Calculated formation energy, density and mean nearest-neighbour distance of crystals of space group P4/mmm

For 11 crystals of space group P4/mmm I ran PBEsol calculations in VASP. The table shows the resulting formation energy, density and mean nearest-neighbour distance. I didn't compute the mean atomic mass. It is simply worked out from the formula.

| crystal | formation energy (eV/atom) | mean atomic mass (u) | density (g/cm³) | mean nearest-neighbour distance (Å) |
|---|---|---|---|---|
| Ba2Ca2MgPd3O8 | -1.768 | 51.6 | 5.50 | 2.13 |
| Al4CoNiRh2 | -0.834 | 53.9 | 7.21 | 2.52 |
| YTi2S4I | -1.374 | 55.0 | 3.72 | 2.45 |
| Sr6CSN2 | -0.371 | 59.8 | 4.04 | 2.68 |
| Na2Li4HgPb | -0.242 | 60.2 | 4.88 | 2.98 |
| LuGaN2 | -0.965 | 68.2 | 9.76 | 2.26 |
| Sr2ZrTiSe6 | -1.360 | 78.8 | 5.00 | 2.70 |
| BaZrGa6 | -0.267 | 80.9 | 6.64 | 2.95 |
| ZnCuTe2 | -0.055 | 96.0 | 7.55 | 2.76 |
| ZrHfSe4 | -1.006 | 97.6 | 7.11 | 2.80 |
| Ta3NbMo4 | -0.175 | 127.4 | 12.97 | 2.77 |

The mean nearest-neighbour distance and the mean atomic mass follow each other fairly well: a larger mean nearest-neighbour distance mostly means a higher mean atomic mass, with some exceptions. I'd point to Na2Li4HgPb and ZnCuTe2 as one exception. The mean nearest-neighbour distance is 2.98 Å for Na2Li4HgPb and 2.76 Å for ZnCuTe2, while the mean atomic mass is 60.2 u for Na2Li4HgPb and 96.0 u for ZnCuTe2, so the mean atomic mass of Na2Li4HgPb is lower despite its larger mean nearest-neighbour distance. Na2Li4HgPb has the largest mean nearest-neighbour distance in the table at 2.98 Å, and Ba2Ca2MgPd3O8 has the smallest mean nearest-neighbour distance at 2.13 Å.